A table of crystals of space group I4/mmm that contain oxygen with volume per atom and density

We ran PET-OMat-S in UPET 0.3.1 on 14 crystals of space group I4/mmm that contain oxygen. What came out is the volume per atom and density you see in the table. Everything is calculated except the mean atomic mass. That one you read off the formula.

| crystal | mean atomic mass (u) | volume per atom (Å³) | density (g/cm³) |
|---|---|---|---|
| Er2BiO2 | 115.10 | 20.0 | 9.568 |
| Ce2BiO2 | 104.24 | 21.3 | 8.119 |
| Ba2CuWO6 | 61.80 | 14.0 | 7.349 |
| La4Ni3O10 | 52.45 | 12.4 | 7.042 |
| Sr3Hf2O7 | 60.99 | 14.9 | 6.779 |
| Ba3Zr2O7 | 58.87 | 16.5 | 5.932 |
| Y2TeO2 | 67.48 | 19.4 | 5.784 |
| Sr2RuO4 | 48.62 | 14.0 | 5.769 |
| Sr3Mn2O7 | 40.39 | 12.7 | 5.298 |
| Sr4Sb2O | 87.14 | 31.2 | 4.645 |
| Sr2Fe2S2OF2 | 45.01 | 17.1 | 4.375 |
| Zr2N2O | 45.29 | 17.9 | 4.199 |
| Mg4CuO5 | 24.08 | 9.6 | 4.150 |
| Ca3Cu2Cl2O4 | 34.75 | 14.9 | 3.879 |

- Now compare the density with the mean atomic mass. A higher density mostly comes with a higher mean atomic mass.
- The trend isn't perfect. Compare La4Ni3O10 with Sr4Sb2O. Density: 7.042 g/cm³ and 4.645 g/cm³. Mean atomic mass: 52.45 u and 87.14 u. So La4Ni3O10 has the higher density, but its mean atomic mass is lower.
- Sr4Sb2O is less dense than La4Ni3O10, although its atoms weigh more. The reason is the volume per atom: 31.2 Å³ for Sr4Sb2O, 12.4 Å³ for La4Ni3O10. Density is mass over that volume.
- For the density, the two ends are Er2BiO2 at 9.568 g/cm³ and Ca3Cu2Cl2O4 at 3.879 g/cm³.